Using VASP 6.6.1 with SCAN, the effective electron mass and band gap were calculated for 7 crystals of space group P-4m2. The table below shows what came out. The crystal structures used here were relaxed beforehand with a different method, PBEsol. The mean atomic mass is given for reference. It follows from the formula and is not something the calculations produce.

```
crystal    electron mass (mₑ)  mean atomic mass (u)  band gap (eV)
TiSi2SnO8               1.091                  29.2           4.20
Si2SnCO8                0.738                  26.2           3.74
RbTiCuN2                0.438                  45.0           1.05
ZrGeO4                  0.283                  38.0           1.50
HfGeO4                  0.269                  52.5           1.46
Cd4TeSeS2               0.104                  90.0           0.85
Cd2TeSe                 0.077                 107.8           0.80
```

In this table, a higher mean atomic mass mostly comes with a smaller effective electron mass. We should read this as a tendency, since not every pair of crystals follows it. We can see an exception when we compare TiSi2SnO8 with Si2SnCO8. TiSi2SnO8 has the higher mean atomic mass (29.2 u against 26.2 u), and yet its effective electron mass of 1.091 mₑ is larger than the 0.738 mₑ of Si2SnCO8. The crystal with the largest effective electron mass is TiSi2SnO8 (1.091 mₑ), and the one with the smallest effective electron mass is Cd2TeSe (0.077 mₑ).